The following table contains calculated values of the elastic constant C12, maximum zone-centre phonon frequency without LO shift and effective electron mass for 7 crystals of space group P-6m2. The calculations were carried out in SIESTA with PBEsol.

| crystal | C12 (GPa) | max. phonon at Γ, no LO shift (cm⁻¹) | electron mass (mₑ) |
|---|---|---|---|
| Ba3SeS2 | 32 | 245.4 | 0.58 |
| Sc2AlGaO6 | 154 | 751.3 | 0.55 |
| Sr3Te2Se | 30 | 178.3 | 0.50 |
| Ca3Te2Se | 31 | 258.8 | 0.50 |
| RbBa2PCl2 | 24 | 256.6 | 0.38 |
| Mg2TeSe | 40 | 340.0 | 0.30 |
| AlGaIn2O6 | 145 | 730.0 | 0.22 |

Crystals with a higher elastic constant C12 mostly have a higher maximum zone-centre phonon frequency without LO shift as well. Ba3SeS2 and Ca3Te2Se run against this tendency. Although Ba3SeS2 has the higher elastic constant C12 (32 GPa, compared with 31 GPa for Ca3Te2Se), its maximum zone-centre phonon frequency without LO shift of 245.4 cm⁻¹ is lower than the 258.8 cm⁻¹ of Ca3Te2Se. A mean elastic constant C12 of 33 GPa is found for the 4 crystals that contain selenium, compared with 108 GPa for the rest.